Table of densities of states near the Fermi level for crystals that contain nitrogen

What follows is a table of densities of states near the Fermi level for 14 crystals that contain nitrogen, computed with VASP at the LAK level. The crystal structures used here had already been relaxed with PBE before these calculations were run. The mean atomic mass is included for reference and comes from the formula, not from the calculations.

```
crystal	structure	mean atomic mass (u)	DOS within 0.2 eV of the Fermi level (states/eV per atom)
MoSiN2	P3m1	38.01	0.107
ZrTi2N3	P-3m1	38.16	0.361
HfTi4N5	Immm	44.00	0.402
Be3BiN	Pmmm	50.00	0.260
Ti4Mo2BN	P-3m1	51.02	1.048
ZrNbN2	R-3m	53.04	0.355
Mn6FePtN2	P4/mmm	60.86	0.582
HfMo3N4	P2/m	65.30	0.441
Zr2HfCN2	P3m1	66.83	0.280
ZrWN2	P-6m2	75.77	0.081
WMoBr2N2	P-6m2	77.94	0.774
Hf3TiN4	I4/mmm	79.92	0.343
HfW2CN2	I4/mmm	97.70	0.361
Hf4Mo2BN	P-3m1	116.33	0.904
```

The density of states near the Fermi level ranges from 0.081 states/eV per atom for ZrWN2 up to 1.048 states/eV per atom for Ti4Mo2BN. In this table, the mean atomic mass and the density of states near the Fermi level show no clear relation to each other.